### Table of surface energy and density of states near the Fermi level for films with (001) faces that contain tungsten

Calculations with PBEsol, performed in VASP, provide the surface energy and density of states near the Fermi level of the 9 films with (001) faces that contain tungsten shown below.

```
crystal         crystal structure    film  surface energy (J/m²)  DOS within 0.2 eV of the Fermi level (states/eV per atom)
W(001)                        bcc   9.5 Å                  4.358                                                      0.939
CoWB(001)                    Pnma  13.1 Å                  4.351                                                      0.577
Nb2W5(001)                   C2/m   5.2 Å                  3.730                                                      1.084
WC(001)                      Cmcm   5.9 Å                  3.555                                                      0.493
TaW2Mo(001)                  C2/c   4.5 Å                  3.207                                                      1.212
W3Si4Ge2(001)                C2/m  13.5 Å                  2.926                                                      0.476
WSi2(001)                  I4/mmm  15.7 Å                  2.822                                                      0.365
WMoSi4(001)              I4_1/amd  15.6 Å                  2.724                                                      0.314
W3Mo2Si10(001)               C2/m  14.8 Å                  2.446                                                      0.378
```

At 1.212 states/eV per atom, TaW2Mo(001) has the highest density of states near the Fermi level in the table, and WMoSi4(001), at 0.314 states/eV per atom, has the lowest. There is a general tendency for the density of states near the Fermi level to be higher when the surface energy is higher.

Against this tendency, the density of states near the Fermi level of CoWB(001) is lower than that of TaW2Mo(001), 0.577 states/eV per atom as opposed to 1.212 states/eV per atom, even though CoWB(001) has the higher surface energy of the two (4.351 J/m² as opposed to 3.207 J/m²). The 4 crystals that contain silicon have a mean density of states near the Fermi level of 0.383 states/eV per atom, compared with 0.861 states/eV per atom for the rest.